## Computed minimum optical phonon frequency, mean nearest-neighbour distance and elastic constant C44 for a set of crystals of three elements

The entries of the following table give the minimum optical phonon frequency, mean nearest-neighbour distance and elastic constant C44 of 11 crystals of three elements, as computed with PET-OMAD-S in UPET 0.3.1.

| crystal | min. optical phonon at Γ (cm⁻¹) | mean nearest-neighbour distance (Å) | C44 (GPa) |
|---|---|---|---|
| ZnRu2Si (P4/mmm) | 109.93 | 2.51 | 113 |
| Zr2Al3In3 (P-4m2) | 91.01 | 2.98 | 48 |
| Cu6AsP (P4/mmm) | 83.01 | 2.54 | 36 |
| BiPO4 (I4_1/a) | 77.16 | 1.70 | 39 |
| CaCd2As2 (P-3m1) | 64.51 | 2.76 | 27 |
| MgInSn2 (Heusler) | 61.41 | 3.18 | 11 |
| Na3LiCl4 (P-43m) | 54.39 | 2.49 | 5 |
| LaY4Mg5 (P4/mmm) | 51.11 | 3.27 | 37 |
| K2PtBr4 (P4/mmm) | 48.36 | 2.70 | 6 |
| Ga2In5As7 (R3m) | 24.65 | 2.56 | 23 |
| Cd6As3P (R-3m) | −56.53 | 2.68 | 15 |

On the whole, the elastic constant C44 follows the minimum optical phonon frequency, with crystals of higher minimum optical phonon frequency mostly showing a higher elastic constant C44. Comparing Na3LiCl4 with Ga2In5As7 shows a departure from the tendency: Na3LiCl4 has the higher minimum optical phonon frequency (54.39 cm⁻¹ versus 24.65 cm⁻¹) but the lower elastic constant C44 (5 GPa versus 23 GPa). The two ends of the range in elastic constant C44 are marked by ZnRu2Si, with 113 GPa, and by Na3LiCl4, with 5 GPa. Negative entries in the phonon frequencies listed here should be read as imaginary frequencies, and their presence means that the structure is not stable in the form considered.